We start with a table of 7 point defects in crystals that contain nitrogen. Its columns show the outward shift of the neighbours and maximum shift of a host atom, each calculated with Quantum ESPRESSO 7.5 at the PBEsol level.

| crystal | crystal structure | defect | mean outward shift of neighbours (Å) | max. shift of a host atom (Å) |
|---|---|---|---|---|
| TaNbN2 | Imm2 | Ta vacancy, cell of 35 atoms | 0.11 | 0.11 |
| V3Al3N8 | Pm | N vacancy (site 5 of 8), cell of 27 atoms | 0.01 | 0.21 |
| VMoN2 | P-3m1 | Mo-on-V antisite, cell of 36 atoms | 0.05 | 0.05 |
| Ti2CN | R-3m | N-on-C antisite, cell of 28 atoms | 0.01 | 0.01 |
| Ca2BrN | R-3m | Ca vacancy, +2.25% biaxial strain in the (0001) plane, cell of 27 atoms | 0.25 | 0.25 |
| Y2ScAlN4 | P-42m | Y vacancy, cell of 31 atoms | 0.23 | 0.32 |
| Si5GeN8 | Pm | N vacancy (site 3 of 8), cell of 27 atoms | -0.13 | 0.37 |

Of the crystals in the table, the Ca vacancy in Ca2BrN has the largest outward shift of the neighbours, at 0.25 Å, and the N vacancy in Si5GeN8 has the smallest, at -0.13 Å. For these crystals, the outward shift of the neighbours and the maximum shift of a host atom do not appear to be related in any clear way.